Computed density of states near the Fermi level, distance to the site's neighbours and change in volume per atom for point defects in crystals that contain zirconium

Each of the 8 point defects in crystals that contain zirconium below is given with its density of states near the Fermi level, distance to the site's neighbours and change in volume per atom. These were calculated with PBEsol in VASP.

```
crystal	crystal structure	defect	DOS within 0.4 eV of the Fermi level (states/eV per atom)	mean distance to neighbours (Å)	change in volume (%)
NaZrAl4	Pm	Zn-doped, cell of 24 atoms	0.47	2.99	-0.545
Zr2HfMoB8	Pmmm	12.5% Ta	0.25	2.49	-0.724
Zr2NbN3	P-3m1	B-doped, cell of 24 atoms	0.34	2.30	1.606
Zr4Al2CN	P-3m1	H-doped, cell of 32 atoms	0.46	2.35	-0.698
ZrCu5	F-43m	Sc-doped, cell of 24 atoms	0.47	2.85	-0.117
Zr2Hf5N7	R-3m	4.76% C	0.30	2.25	0.394
ZrHf2TiN4	Pmmm	C-doped, cell of 32 atoms	0.33	2.19	0.494
ZrPd7As2	I4/mmm	W-doped, cell of 50 atoms	0.50	2.76	-0.453
```

The density of states near the Fermi level is highest for W-doped ZrPd7As2 (0.50 states/eV per atom) and lowest for Zr2HfMoB8 with 12.5% Ta (0.25 states/eV per atom). Crystals with a larger distance to the site's neighbours mostly have a higher density of states near the Fermi level too. This does not hold for Zr2HfMoB8 with 12.5% Ta and B-doped Zr2NbN3. Zr2HfMoB8 with 12.5% Ta has the larger distance to the site's neighbours of the two, 2.49 Å against 2.30 Å. Its density of states near the Fermi level of 0.25 states/eV per atom is lower than the 0.34 states/eV per atom of B-doped Zr2NbN3. The mean density of states near the Fermi level is 0.29 states/eV per atom for the 3 crystals that contain hafnium and 0.45 states/eV per atom for the rest.